The data cover 9 crystals that contain iron. Their maximum atomic spin moments were computed in SIESTA 5.4.2 at the PBE level. The structures used here come from an earlier relaxation with PBEsol. No calculation was needed for the mean atomic mass. The formula determines it.

| crystal | max. spin moment of an atom (μB) | mean atomic mass (u) |
|---|---|---|
| Fe4O5 (Cmcm) | 3.76 | 34 |
| FeCoPt (I4mm) | 2.84 | 103 |
| La2AlFeO6 (Fm-3m) | 3.95 | 46 |
| InFe2 (Cmmm) | 2.37 | 76 |
| LaFe4Sb12 (Im-3) | 0.30 | 107 |
| FeCo (I4_1/amd) | 2.51 | 57 |
| FeNi9Pt2 (P4/mmm) | 2.81 | 81 |
| FeNi6Pt (Cmmm) | 2.92 | 75 |
| In2FeO4 (spinel) | 3.69 | 50 |

The maximum atomic spin moment ranges from 0.30 μB for LaFe4Sb12 to 3.95 μB for La2AlFeO6. In most cases, the crystal with the higher mean atomic mass has the smaller maximum atomic spin moment. Some pairs break this pattern. Against the trend, the maximum atomic spin moment of FeCoPt is larger than that of InFe2, at 2.84 μB against 2.37 μB. This holds although the mean atomic mass of FeCoPt is higher, at 103 u against 76 u.